# Films with (001) faces that contain nickel: calculated surface energy and work function

The table below lists the surface energy and work function of 15 films with (001) faces that contain nickel. All values were calculated with PBEsol in Quantum ESPRESSO 7.5.

| crystal | crystal structure | film | surface energy (J/m²) | work function (eV) |
|---|---|---|---|---|
| LaNiSi2(001) | Cmcm | 8.2 Å | 1.50 | 3.9 |
| BaNi2As2(001) | C2/m | 11.7 Å | 0.76 | 4.2 |
| Zn2Ni3Sn2(001) | C2/m | 9.4 Å | 1.33 | 4.4 |
| Ni2Si(001) | Pnma | 3.5 Å | 2.28 | 4.4 |
| Al4Ni3(001) | C2/m | 13.6 Å | 1.62 | 4.5 |
| Co3Ni2(001) | C2/m | 7.7 Å | 3.04 | 4.6 |
| NiPdSi2(001) | P2_1 | 9.3 Å | 0.85 | 4.7 |
| NiCu2(001) | Immm | 11.2 Å | 2.05 | 4.7 |
| NiRuSiGe(001) | P2_1 | 14.1 Å | 1.89 | 4.7 |
| CoNiSi2(001) | P2_1 | 8.9 Å | 1.54 | 4.8 |
| VNi2(001) | Immm | 7.5 Å | 3.10 | 5.0 |
| TaNi2(001) | I4/mmm | 11.7 Å | 2.78 | 5.2 |
| Ni3Se4(001) | C2/m | 10.5 Å | 1.04 | 5.2 |
| NiS(001) | rock salt | 18.6 Å | 0.51 | 5.2 |
| NiB(001) | Cmcm | 10.4 Å | 2.82 | 5.3 |

For these crystals, the work function was not a useful guide to the surface energy, as the two showed no clear relation. The largest work function in the table was found for NiB(001) (5.3 eV), the smallest for LaNiSi2(001) (3.9 eV).